Crystals of space group P4/mmm, computed minimum direct gaps

The table below lists the minimum direct gaps of 6 crystals of space group P4/mmm, calculated with PBE+U in VASP. The crystal structures were relaxed beforehand with PBE. The mean atomic mass listed in the table is not a calculated result. It follows directly from the chemical formula.

| crystal | minimum direct gap (eV) | mean atomic mass (u) |
|---|---|---|
| Ba2SrSn3O9 | 1.17 | 57 |
| HfTiPb2O6 | 2.09 | 74 |
| Ba2HfTiO6 | 2.33 | 60 |
| Sr2HfTiO6 | 2.51 | 50 |
| La2ScAlO6 | 2.94 | 45 |
| Ba2SrHf3O9 | 3.89 | 69 |

No clear relation between the minimum direct gap and the mean atomic mass is apparent in this table. The minimum direct gap ranges from 1.17 eV for Ba2SrSn3O9 to 3.89 eV for Ba2SrHf3O9.